# Band gap and effective hole mass of crystals of three elements: calculated values

This table holds calculated band gap and effective hole mass for 12 crystals of three elements. The calculations used mBJ and were run in VASP. Before these calculations, I relaxed the crystal structures with rev-vdW-DF2. Mean atomic masses are taken from the formulas and are not calculated results.

| crystal | structure | band gap (eV) | hole mass (mₑ) | mean atomic mass (u) |
|---|---|---|---|---|
| B3PN2 | Cm | 1.987 | 0.553 | 15 |
| B2PN | Pmm2 | 1.941 | 0.567 | 17 |
| B3AsN2 | Cm | 1.644 | 0.447 | 23 |
| B3SbN2 | P31m | 1.895 | 0.884 | 30 |
| MgCdO2 | P4/nmm | 2.375 | 0.886 | 42 |
| ZnGeO2 | Cmc2_1 | 2.567 | 0.876 | 43 |
| GeSnS4 | P-3m1 | 1.390 | 0.954 | 53 |
| ZnSnO2 | P4/nmm | 0.661 | 0.964 | 54 |
| SrSnO2 | P4mm | 1.263 | 0.709 | 60 |
| GeSnS2 | P4mm | 0.610 | 0.527 | 64 |
| GeSnS2 | Pma2 | 1.010 | 0.364 | 64 |
| W3MoSe8 | Pmm2 | 1.090 | 0.937 | 107 |

Across the table, the effective hole mass and the mean atomic mass vary without a clear pattern between them. The 4 crystals that contain oxygen have a mean effective hole mass of 0.859 mₑ, the others a mean of 0.654 mₑ.